For each of 17 oxygen interstitials, we calculated the defect formation energy, gap between filled and empty levels and maximum shift of a host atom with LDA, using VASP, and the results are collected in the table below.

| crystal | crystal structure | defect | defect formation energy (eV) | gap between filled and empty levels (eV) | max. shift of a host atom (Å) |
|---|---|---|---|---|---|
| WO3 | P-42_1m | O interstitial, cell of 33 atoms | 3.323 | 0.10 | 0.04 |
| Cd3TeS2 | P3m1 | O interstitial, −3% biaxial strain in the (0001) plane, cell of 25 atoms | 0.718 | 0.00 | 0.30 |
| SrTiO3 | cubic perovskite | O interstitial, cell of 41 atoms | 3.576 | 0.87 | 0.31 |
| Al2In2As3P | R3m | O interstitial, cell of 33 atoms | -2.187 | 0.69 | 0.43 |
| YScN2 | Pmmn | O interstitial, cell of 33 atoms | -0.306 | 0.03 | 0.44 |
| InSb | zinc blende | O interstitial, cell of 33 atoms | -1.364 | 0.00 | 0.47 |
| Ga2AsP | P-4m2 | O interstitial, cell of 33 atoms | -1.831 | 1.08 | 0.49 |
| ZrSi5N8 | I-4 | O interstitial, cell of 29 atoms | -0.716 | 3.05 | 0.49 |
| TaAlSi2O8 | I-4m2 | O interstitial, cell of 25 atoms | 1.806 | 3.17 | 0.50 |
| Al3As2P | P3m1 | O interstitial, cell of 37 atoms | -2.580 | 1.24 | 0.51 |
| InAlN2 | I-42d | O interstitial, cell of 33 atoms | 0.501 | 1.16 | 0.62 |
| MgZnO2 | R-3m | O interstitial, −1.6% biaxial strain in the (0001) plane, cell of 29 atoms | 1.888 | 2.74 | 0.63 |
| Ba2TaAlO6 | P4/mmm | O interstitial, cell of 31 atoms | 1.030 | 0.30 | 0.69 |
| HfTiPb2O6 | Pmm2 | O interstitial, cell of 31 atoms | 0.356 | 1.41 | 0.72 |
| TiO2 | Pbcn | O interstitial, cell of 25 atoms | 6.811 | 2.39 | 0.80 |
| MgZn3O4 | P3m1 | O interstitial, cell of 33 atoms | 1.388 | 1.04 | 0.85 |
| Sc2AlN3 | Cmcm | O interstitial, cell of 25 atoms | -1.958 | 0.28 | 2.50 |

At one end of the range is the O interstitial in TiO2, whose defect formation energy is highest in the table at 6.811 eV, and at the other end is the O interstitial in Al3As2P, whose defect formation energy is lowest, at -2.580 eV. There is no obvious tendency connecting defect formation energy and gap between filled and empty levels in this table, so one cannot be used to guess the other. The 8 crystals that contain oxygen have a mean defect formation energy of 2.522 eV, while the rest average -1.080 eV.